For 14 point defects in crystals that contain copper, the outward shift of the neighbours and defect formation energy were obtained from PBE calculations carried out with the unnamed plane-wave code, and the results are collected in the following table.

\begin{tabular}{lrrrr}
\hline
crystal & crystal structure & defect & mean outward shift of neighbours (Å) & defect formation energy (eV) \\
\hline
LiZr4CuS8 & F-43m & S vacancy (next to 1 Li and 3 Zr), cell of 27 atoms & 0.7 & 3.45 \\
Al3CuPt & P3m1 & Pt vacancy, +2\% biaxial strain in the (0001) plane, cell of 44 atoms & -0.1 & 3.11 \\
LuCu5 & F-43m & Cu-on-Lu antisite, cell of 24 atoms & -0.1 & 2.45 \\
CdCu2SnS4 & I-42m & Cd-on-S antisite, cell of 32 atoms & 0.3 & 2.00 \\
Cu2HgSnSe4 & I-42m & Se-on-Sn antisite, cell of 32 atoms & 0.0 & 1.96 \\
CdCu2GeSe4 & I-42m & Ge-on-Cd antisite, cell of 32 atoms & 0.0 & 1.39 \\
AlCuSnO4 & Imma & Sn-on-Cu antisite, cell of 28 atoms & 0.1 & 1.28 \\
Be4CdCu & F-43m & Cu vacancy, cell of 23 atoms & 0.0 & 0.88 \\
CuAuSn2 & P-6m2 & Au vacancy, cell of 31 atoms & -0.1 & 0.80 \\
La2CuO4 & Cmce & Cu vacancy, cell of 27 atoms & 0.1 & 0.74 \\
CoCu6Pt & P4/mmm & Cu-on-Pt antisite, cell of 32 atoms & 0.0 & 0.48 \\
Cu2GeSe3 & Cc & Cu-on-Ge antisite, cell of 36 atoms & -0.1 & 0.28 \\
CuO & P4\_2/mmc & Cu vacancy, cell of 31 atoms & 0.2 & 0.09 \\
Al4CoCu2Ir & Cmm2 & Ir-on-Cu antisite, cell of 32 atoms & 0.0 & -0.44 \\
\hline
\end{tabular}

Among the crystals in the table, the S vacancy in LiZr4CuS8 has the highest defect formation energy, at 3.45 eV, while the Ir-on-Cu antisite in Al4CoCu2Ir has the lowest, at -0.44 eV. No clear relation between the outward shift of the neighbours and the defect formation energy appears in this table. The energies listed refer to neutral defects and to exchange of atoms with the pure elements.